Films with (11-20) faces that contain carbon: computed density of states near the Fermi level and work function

We calculate the density of states near the Fermi level and work function of 13 films with (11-20) faces that contain carbon with LDA, using VASP, and collect the results in the table below. We first relax all structures with r2SCAN and then run the calculations on them.

\begin{tabular}{lrrrr}
\hline
crystal & crystal structure & film & DOS within 0.2 eV of the Fermi level (states/eV per atom) & work function (eV) \\
\hline
TiNbC2(11-20) & R-3m & 9.3 Å & 0.4 & 4.177 \\
ZrTa2C3(11-20) & P-3m1 & 9.6 Å & 0.4 & 4.000 \\
Y2C(11-20) & R-3m & 10.7 Å & 0.9 & 2.930 \\
Si4C(11-20) & R3m & 7.0 Å & 0.2 & 5.068 \\
LiMoC2(11-20) & R-3m & 6.1 Å & 0.3 & 4.853 \\
TaSi2C3(11-20) & P3m1 & 8.5 Å & 0.4 & 4.589 \\
HfWC(11-20) & P3m1 & 7.7 Å & 0.7 & 3.784 \\
Nb2PC(11-20) & P6\_3/mmc & 8.2 Å & 0.6 & 4.417 \\
MoSiC2(11-20) & P3m1 & 4.6 Å & 0.5 & 4.867 \\
Si3Ge3Sn2C2(11-20) & R3m & 7.5 Å & 0.3 & 4.661 \\
NbVC(11-20) & P3m1 & 6.0 Å & 1.0 & 3.699 \\
Ge5C(11-20) & P3m1 & 5.7 Å & 0.4 & 4.859 \\
Si3Ge2C(11-20) & P3m1 & 7.3 Å & 0.2 & 4.898 \\
\hline
\end{tabular}

The mean density of states near the Fermi level is 0.3 states/eV per atom among the 5 crystals that contain silicon and 0.6 states/eV per atom among the others. The table shows a tendency for the density of states near the Fermi level to decrease as the work function increases. A case that does not fit is the comparison of MoSiC2(11-20) (work function 4.867 eV, density of states near the Fermi level 0.5 states/eV per atom) with Si3Ge3Sn2C2(11-20) (work function 4.661 eV, density of states near the Fermi level 0.3 states/eV per atom), where the larger work function is accompanied by a higher density of states near the Fermi level.